# Table of maximum zone-centre phonon frequency without LO shift and lattice parameter a for crystals of space group P3m1 that contain sulfur

The following table contains calculated maximum zone-centre phonon frequency without LO shift and lattice parameter a for 11 crystals of space group P3m1 that contain sulfur. The calculations were done with r2SCAN+D3(BJ) in GPAW. Note on the mean atomic mass: it follows from the formula and does not depend on the calculations.

```
crystal,"max. phonon at Γ, no LO shift (cm⁻¹)",mean atomic mass (u),a (Å)
Mo2Se3S,436.90,76.8,3.27
W2Te2SeS,394.96,122.3,3.37
Al4Se3S,474.90,47.1,3.70
LiAlS2,576.30,24.5,3.76
Zn4TeS3,345.85,60.7,3.91
Zn3HgSe2S2,334.32,77.3,3.96
In4Se3S,269.38,91.0,3.98
LiInS2,425.30,46.5,3.98
Mg3HgSe2S2,375.17,61.9,4.15
Hg4TeS3,277.05,128.3,4.29
ZnHg2Te2S,260.15,125.6,4.34
```

ZnHg2Te2S has the largest lattice parameter a in the table, at 4.34 Å, while the smallest lattice parameter a, 3.27 Å, belongs to Mo2Se3S. The maximum zone-centre phonon frequency without LO shift and the lattice parameter a mostly move in opposite directions in this table: a higher maximum zone-centre phonon frequency without LO shift usually goes with a smaller lattice parameter a. For LiInS2 and Zn4TeS3, the trend is reversed: LiInS2 has the higher maximum zone-centre phonon frequency without LO shift of the two (425.30 cm⁻¹ and 345.85 cm⁻¹), but the lattice parameter a of LiInS2 (3.98 Å) is larger than that of Zn4TeS3 (3.91 Å). The mean lattice parameter a is 4.19 Å among the 4 crystals that contain mercury and 3.71 Å among the others.